## Crystals that contain barium: minimum direct gaps

For 7 crystals that contain barium, minimum direct gaps were calculated with PBEsol0 in the unnamed code and are tabulated below. The calculations use structures previously relaxed with PBEsol. The column of mean atomic mass follows directly from each formula.

| crystal | minimum direct gap (eV) | mean atomic mass (u) |
|---|---|---|
| BaAlBO3F2 (P-62c) | 9.1 | 32.64 |
| BaScBO3F2 (P-62c) | 8.1 | 34.89 |
| BaGaBO3F2 (P-62c) | 8.1 | 37.98 |
| BaInBO3F2 (P-62c) | 6.7 | 43.62 |
| Ba2ZrTiO6 (P4/mmm) | 4.2 | 50.97 |
| Ba2HfTiO6 (Fm-3m) | 4.7 | 59.70 |
| Ba3In2O6 (I4/mmm) | 3.5 | 67.06 |

A larger minimum direct gap tends to go with a lower mean atomic mass. One departure: Ba2HfTiO6 exceeds Ba2ZrTiO6 in minimum direct gap (4.7 eV against 4.2 eV), while its mean atomic mass of 59.70 u is higher than the 50.97 u of Ba2ZrTiO6. Crystals that contain boron (4 in total) average 8.0 eV in minimum direct gap, the others 4.1 eV.